Ionisation energy and band gap of films with (11-20) faces

What the table holds is the ionisation energy and band gap of 6 films with (11-20) faces, and every value comes from a vdW-DF-cx calculation run in SIESTA 5.4.2. Before any of these calculations, the crystal structures had been relaxed with r2SCAN, which is another method.

```json
[
  {"crystal": "MgZnSeS(11-20)", "crystal structure": "R3m", "film": "4.0 Å", "ionisation energy (eV)": 6.3, "band gap (eV)": 3.370},
  {"crystal": "GaInP2(11-20)", "crystal structure": "P3m1", "film": "8.0 Å", "ionisation energy (eV)": 5.3, "band gap (eV)": 1.697},
  {"crystal": "GaBN2(11-20)", "crystal structure": "P3m1", "film": "4.3 Å", "ionisation energy (eV)": 5.2, "band gap (eV)": 1.463},
  {"crystal": "Al4SbAs2P(11-20)", "crystal structure": "P3m1", "film": "8.2 Å", "ionisation energy (eV)": 5.1, "band gap (eV)": 1.409},
  {"crystal": "Al2GaIn2As5(11-20)", "crystal structure": "R3m", "film": "8.3 Å", "ionisation energy (eV)": 5.1, "band gap (eV)": 1.240},
  {"crystal": "SiGeSn(11-20)", "crystal structure": "P3m1", "film": "6.2 Å, H-capped", "ionisation energy (eV)": 4.6, "band gap (eV)": 1.424}
]
```

Nothing in the table has an ionisation energy above that of MgZnSeS(11-20), 6.3 eV, or below that of SiGeSn(11-20), 4.6 eV. Broadly, crystals with a higher ionisation energy also have a larger band gap, though not every pair follows this. Not every pair fits. With 5.1 eV, Al2GaIn2As5(11-20) has a higher ionisation energy than SiGeSn(11-20) (4.6 eV), and still its band gap of 1.240 eV is smaller than that of SiGeSn(11-20), 1.424 eV.